A table of Fermi velocity and density of states near the Fermi level for crystals of four elements

Using PBE in GPAW, we calculated the Fermi velocity and density of states near the Fermi level of 12 crystals of four elements, and the results are listed below. The geometries come from an earlier relaxation with PBEsol. The mean atomic mass is not a calculated result. It follows directly from the formula.

| crystal | mean Fermi velocity (×10⁵ m/s) | DOS within 0.2 eV of the Fermi level (states/eV per atom) | mean atomic mass (u) |
|---|---|---|---|
| NbCrSiC (R3m) | 2.68 | 0.87 | 46.25 |
| InAgSO (P3m1) | 2.90 | 0.39 | 67.69 |
| TiAlCoCu (P4mm) | 3.02 | 0.69 | 49.33 |
| TiSnPbC (Pmm2) | 3.08 | 0.58 | 96.45 |
| TiInAgPd (F-43m) | 3.12 | 0.60 | 94.24 |
| FeNiPdRh (Pmmm) | 3.42 | 0.78 | 80.97 |
| HfSnSO (P3m1) | 3.47 | 0.69 | 86.31 |
| HfWCN (P3m1) | 4.08 | 0.35 | 97.09 |
| MgZrGaRu (F-43m) | 4.37 | 0.62 | 71.58 |
| PtIrSiGe (P4mm) | 5.26 | 0.38 | 122.00 |
| HgPbTeS (P4/mmm) | 6.60 | 0.34 | 141.86 |
| GaInSbAs (C2/m) | 10.46 | 0.37 | 95.31 |

Crystals with a higher density of states near the Fermi level tend to have a lower mean atomic mass, though there are exceptions. Counterexample: HfSnSO, density of states near the Fermi level 0.69 states/eV per atom, mean atomic mass 86.31 u, against InAgSO, density of states near the Fermi level 0.39 states/eV per atom, mean atomic mass 67.69 u. The density of states near the Fermi level is higher for HfSnSO, the mean atomic mass higher. The table spans density of states near the Fermi level values from 0.34 states/eV per atom for HgPbTeS up to 0.87 states/eV per atom for NbCrSiC.